# Crystals that contain boron, band gaps

For 9 crystals that contain boron I computed the band gaps using rev-vdW-DF2 as implemented in CP2K 2026.2. The values are collected below. Before these calculations I relaxed the structures with r2SCAN. The column with mean atomic mass is taken from the formula, not from any calculation.

```
crystal       structure  band gap (eV)  mean atomic mass (u)
CaLiMg3B3N6        R-3m          2.220                 16.89
Ca2LiMg2B3N6       Fmmm          1.978                 18.01
Sc3BN4           P2_1/m          0.571                 25.21
Sc5BN6             P3m1          1.477                 26.64
GaBP2             P-3m1          0.000                 35.62
InBP2             P-3m1          0.000                 46.89
Ga7BAs8              Pm          0.330                 68.64
Ta3Nb3B4C2        P-3m1          0.000                 74.07
InB2Sb3            P3m1          0.000                 83.62
```

Crystals with a larger band gap mostly have a lower mean atomic mass, though not without exceptions. Compare Ga7BAs8 with GaBP2: the first has the larger band gap (0.330 eV against 0.000 eV) and still the higher mean atomic mass (68.64 u against 35.62 u). For the 4 entries that contain nitrogen, the mean band gap comes to 1.562 eV, compared with 0.066 eV for all others.